Using GPAW at the PBEsol level, we obtained the band gap, volume per atom, elastic constant C12 and density of states near the Fermi level of 10 crystals of space group Fm-3m, as listed below.

| crystal | band gap (eV) | volume per atom (Å³) | C12 (GPa) | DOS within 0.2 eV of the Fermi level (states/eV per atom) |
|---|---|---|---|---|
| HfTiBr6 | 0.0 | 34.722 | 9.98 | 0.596 |
| BaSr3 | 0.0 | 52.899 | 10.38 | 1.367 |
| NaLi3 | 0.0 | 24.422 | 11.20 | 0.467 |
| Rb2WCl6 | 0.0 | 26.273 | 11.89 | 1.148 |
| Li3Zn | 0.0 | 16.100 | 23.95 | 0.457 |
| Li3Hg | 0.0 | 17.087 | 26.38 | 0.411 |
| Li3Ag | 0.0 | 16.391 | 27.54 | 0.374 |
| Li3Au | 0.0 | 15.295 | 36.13 | 0.330 |
| Ba2TiNbO6 | 0.0 | 13.084 | 105.95 | 0.215 |
| Fe3Sn | 0.0 | 13.022 | 163.95 | 0.843 |

With few exceptions, the volume per atom is smaller where the elastic constant C12 is higher. Exceptions do occur. BaSr3 has a higher elastic constant C12 than HfTiBr6 (10.38 GPa against 9.98 GPa), yet its volume per atom is larger (52.899 Å³ against 34.722 Å³). Among the crystals listed, the highest elastic constant C12 is found for Fe3Sn, at 163.95 GPa, while HfTiBr6 has the lowest, at 9.98 GPa.